For 8 crystals that contain chlorine, the table shows the band gaps. These were obtained from PBE calculations in CP2K. All structures had first been relaxed with PBE+D3(BJ). The mean atomic mass depends only on the formula, not on the calculations.

| crystal | structure | band gap (eV) | mean atomic mass (u) |
|---|---|---|---|
| NbCl5 | Cmcm | 0.000 | 45.0 |
| ZrCl4 | P2/c | 3.560 | 46.6 |
| VSbP2Cl2 | P-6m2 | 0.000 | 50.9 |
| HfTiCl8 | P2 | 2.312 | 51.0 |
| NbBiCl8 | P2 | 1.701 | 58.5 |
| TaFeP2Cl2 | P-6m2 | 0.000 | 61.6 |
| ZrHfP2Cl2 | Pm | 1.770 | 67.1 |
| WMoP2Cl2 | P-6m2 | 0.000 | 68.8 |

No clear link between the band gap and the mean atomic mass can be seen here. Among the crystals, 4 contain phosphorus. Their mean band gap is 0.443 eV, against 1.893 eV for the rest.

Measured band gaps are usually larger than those from PBE.